## Results for films with (010) faces: density of states near the Fermi level and work function

Values of density of states near the Fermi level and work function for 14 films with (010) faces are given below. They were calculated with VASP at the r2SCAN level. The geometries used here come from a prior PBE relaxation.

| crystal | crystal structure | film | DOS within 0.2 eV of the Fermi level (states/eV per atom) | work function (eV) |
|---|---|---|---|---|
| NiIrSi2(010) | Pmc2_1 | 12.0 Å | 0.33 | 4.671 |
| Al2CuAg2(010) | Immm | 3.9 Å | 0.51 | 4.081 |
| W3Si5Ge(010) | Fmm2 | 13.8 Å | 0.42 | 4.294 |
| WSiGe(010) | Cmcm | 4.0 Å | 0.39 | 4.532 |
| VMoGe4(010) | P2_1/m | 6.9 Å | 0.65 | 4.589 |
| CuAsS(010) | Pnma | 3.8 Å | 0.17 | 5.141 |
| Zr2SiGe(010) | P2_1/m | 7.7 Å | 0.45 | 3.524 |
| PdTeSe(010) | P2_1/c | 6.4 Å | 0.43 | 5.125 |
| RhSi(010) | – | 9 Å, Rh at the surface | 0.28 | 4.582 |
| TaNbCN(010) | Cm | 7.5 Å | 0.64 | 4.293 |
| CoNiSi2(010) | Pmc2_1 | 11.7 Å | 0.45 | 4.166 |
| SrPb(010) | Cmcm | 12.4 Å | 0.37 | 2.200 |
| LiAg3Pd2H4(010) | Amm2 | 4.6 Å | 0.11 | 4.511 |
| VNi2(010) | Immm | 8.9 Å | 1.24 | 4.541 |

Knowing the density of states near the Fermi level of a crystal here says little about its work function. For VNi2(010) the density of states near the Fermi level is 1.24 states/eV per atom, the highest value here. For LiAg3Pd2H4(010) it is 0.11 states/eV per atom, the lowest value. Of the crystals listed, 3 contain nickel. Their mean density of states near the Fermi level is 0.67 states/eV per atom, against 0.40 states/eV per atom for the others.